Band gap and ionisation energy for a set of films that contain indium

For 18 films that contain indium, the table gives the band gap and ionisation energy as calculated with HSEsol. The calculations were run in VASP. These values were computed on structures that had already been relaxed with r2SCAN.

```
crystal	crystal structure	film	band gap (eV)	ionisation energy (eV)
ScInO3(0001)	R-3	14.3 Å	4.415	7.2
InAgSe2(110)	I-42d	4.3 Å	2.780	6.6
AlInAs2(11-20)	P3m1	4.1 Å	2.550	6.0
InCuSe2(110)	I-42d	4.1 Å	2.230	6.0
ScIn2N3(100)	Cmc2_1	16.0 Å	2.162	6.2
YSc2InN4(100)	I4/mmm	4.6 Å	2.139	4.1
Al3In2P5(11-20)	R3m	8.0 Å	2.040	6.0
AlGa2In2P5(11-20)	R3m	7.9 Å	1.965	5.8
InCuSeS(010)	Cc	11.9 Å	1.451	5.8
InAs(11-20)	wurtzite	10.7 Å	1.385	5.5
In3SbAsP(100)	Imm2	8.9 Å	1.248	5.1
GaIn4As5(100)	I-4	19.0 Å	1.187	5.0
GaIn2SbAs2(010)	Imm2	12.9 Å	1.089	5.0
InN(10-10)	wurtzite	9.3 Å	0.982	5.8
AlIn2As3(100)	I-4m2	6.3 Å	0.899	5.5
Al4InSb4P(100)	I-4	14.4 Å	0.892	5.3
Ga2In2SbAs3(010)	Cm	6.3 Å	0.775	5.3
Hf2InPt2Sb(110)	I-42d	4.5 Å	0.285	4.2
```

The lowest ionisation energy belongs to YSc2InN4(100), at 4.1 eV. The highest belongs to ScInO3(0001), at 7.2 eV. Looking down the columns, the crystals with the higher ionisation energy usually also have the larger band gap. InN(10-10) and YSc2InN4(100) go against this. The ionisation energy of InN(10-10) is higher (5.8 eV against 4.1 eV), but its band gap is smaller than that of YSc2InN4(100) (0.982 eV against 2.139 eV). Taking the 5 crystals that contain antimony on their own, their ionisation energy averages 5.0 eV, against 5.8 eV for the rest.